Computed band gap and effective electron mass for crystals that contain magnesium

For 10 crystals that contain magnesium, the table gives the band gap and effective electron mass as calculated with LDA in SIESTA 5.4.2. The geometries come from an earlier relaxation with PBEsol. No calculation is needed for the mean atomic mass, which follows from the formula. LDA usually gives band gaps smaller than those measured. Some of these crystals exist only on paper, and calculations of this kind cannot show whether all of them can be made.

\begin{tabular}{lrrr}
\hline
crystal & band gap (eV) & mean atomic mass (u) & electron mass (mₑ) \\
\hline
Mg2Cd4Te3S3 (P3m1) & 0.30 & 81.4 & 0.1 \\
Mg2ZrHfO6 (P4/mmm) & 0.71 & 41.4 & 0.2 \\
MgZnGe2O6 (C2/c) & 2.35 & 33.1 & 0.3 \\
MgGeO3 (C2/m) & 2.45 & 29.0 & 0.3 \\
Mg2ScTaO6 (Pmm2) & 2.45 & 37.1 & 0.5 \\
Mg4Zn3O7 (Cm) & 2.64 & 29.0 & 0.3 \\
MgZnGe2O6 (R3) & 2.94 & 33.1 & 0.3 \\
MgScGaO4 (Imma) & 3.26 & 29.0 & 0.3 \\
Mg2SiSnO6 (R3) & 3.46 & 29.1 & 0.4 \\
MgZnSi2N4 (Pc) & 3.72 & 25.2 & 0.3 \\
\hline
\end{tabular}

At the extremes of band gap stand MgZnSi2N4 with 3.72 eV and Mg2Cd4Te3S3 with 0.30 eV. The mean atomic mass and the band gap tend to move in opposite directions across the table.

An exception is MgZnGe2O6 (R3): its mean atomic mass is higher than that of MgGeO3 (33.1 u against 29.0 u), yet its band gap is larger (2.94 eV against 2.45 eV). Mg2SiSnO6 and Mg4Zn3O7 form another exception. Although the mean atomic mass of Mg2SiSnO6 is higher (29.1 u against 29.0 u), its band gap is larger (3.46 eV against 2.64 eV).